**Computed values of minimum direct gaps for crystals of space group C2 that contain oxygen**

Calculations with r2SCAN in VASP were carried out for 12 crystals of space group C2 that contain oxygen. The table gives the resulting minimum direct gaps. The mean atomic mass is derived from the formula alone and does not come from the calculations.

| crystal | minimum direct gap (eV) | mean atomic mass (u) |
|---|---|---|
| ZnGe2SnO7 | 2.95 | 40.1 |
| MgZn2CdSi2O8 | 3.28 | 32.3 |
| Ta2Pb3O8 | 3.62 | 85.5 |
| TiSn2O6 | 3.73 | 42.4 |
| Sc2TaNbO8 | 4.10 | 41.0 |
| Na3LiNb4O12 | 4.32 | 32.0 |
| Ti2GeO6 | 4.34 | 29.4 |
| Na2TaNbO6 | 4.44 | 41.6 |
| TiGe2O6 | 4.79 | 32.1 |
| TiSi2O6 | 4.83 | 22.2 |
| SiGeO4 | 5.05 | 27.5 |
| Li4GeCO6 | 5.13 | 17.4 |

On the whole, the minimum direct gap is smaller where the mean atomic mass is higher, though the tendency is not strict. TiSn2O6 and ZnGe2SnO7 run against this tendency. TiSn2O6 has the higher mean atomic mass of the two (42.4 u against 40.1 u), yet its minimum direct gap is larger (3.73 eV against 2.95 eV). Li4GeCO6 shows the largest minimum direct gap, 5.13 eV, whereas ZnGe2SnO7 shows the smallest, 2.95 eV.